**Table of minimum direct gap and effective electron mass for a set of crystals that contain zinc**

This table brings together the minimum direct gap and effective electron mass of 12 crystals that contain zinc. The numbers come from calculations with LDA in SIESTA. All calculations start from structures relaxed earlier with r2SCAN. Unlike the other columns, the mean atomic mass is taken straight from the formula.

| crystal | structure | mean atomic mass (u) | minimum direct gap (eV) | electron mass (mₑ) |
|---|---|---|---|---|
| Zn4TeSe2S | P3m1 | 72 | 0.37 | 0.1 |
| ZnS | P6_3mc | 49 | 2.22 | 0.2 |
| Zn2SiO4 | Pbam | 32 | 2.60 | 0.3 |
| ScZn4AlO7 | P6_3/mmc | 34 | 2.06 | 0.3 |
| ZnAl4CdO8 | F-43m | 30 | 3.32 | 0.3 |
| Cs3ZnBr5 | I4/mcm | 96 | 3.57 | 0.3 |
| ZnAl2O4 | spinel | 26 | 4.19 | 0.4 |
| Mg6ZnO7 | I4/mmm | 23 | 3.81 | 0.4 |
| Ta2Zn4O9 | P-3c1 | 51 | 3.13 | 0.5 |
| ZnH8Br2N4 | C2/m | 19 | 4.33 | 0.6 |
| Zn2Pb2SeS3 | P3m1 | 90 | 1.11 | 0.7 |
| Zn5PbSe6 | P3m1 | 84 | 1.08 | 0.8 |

Crystals with a higher mean atomic mass mostly have a smaller minimum direct gap, though the trend is not strict. Not every crystal fits, though. Cs3ZnBr5 has a mean atomic mass of 96 u against 34 u for ScZn4AlO7, but its minimum direct gap, at 3.57 eV, is larger than the 2.06 eV of ScZn4AlO7.